Table of minimum direct gap, electron affinity and ionisation energy for films that contain indium

The following table gives the minimum direct gap, electron affinity and ionisation energy for 6 films that contain indium. The values are results of rVV10 calculations run in VASP 6.6.1. All calculations used structures that had previously been relaxed with PBE.

```
crystal          crystal structure    film  minimum direct gap (eV)  electron affinity (eV)  ionisation energy (eV)
YScInN3(010)                  Imm2   9.5 Å                      1.4                    2.86                   4.131
In2SeS2(100)                    C2  14.8 Å                      0.4                    5.59                   6.023
YSc2In2N5(110)                C2/m   9.4 Å                      0.6                    3.65                   4.218
In5As3P2(11-20)                R3m   8.6 Å                      0.8                    4.31                   5.114
AlInP2(11-20)                  R3m   8.1 Å                      1.6                    4.13                   5.645
Al2GaInN4(100)                 I-4  11.5 Å                      0.5                    4.62                   4.964
```

- Of all crystals listed, AlInP2(11-20) shows the largest minimum direct gap (1.6 eV). At the other end of the range stands In2SeS2(100), with 0.4 eV.
- Crystals with a larger minimum direct gap tend to have a smaller electron affinity, although the relation is not strict.
- The trend does not hold for all pairs. The minimum direct gap of In5As3P2(11-20) is larger than that of YSc2In2N5(110) (0.8 eV against 0.6 eV), but its electron affinity is larger (4.31 eV against 3.65 eV).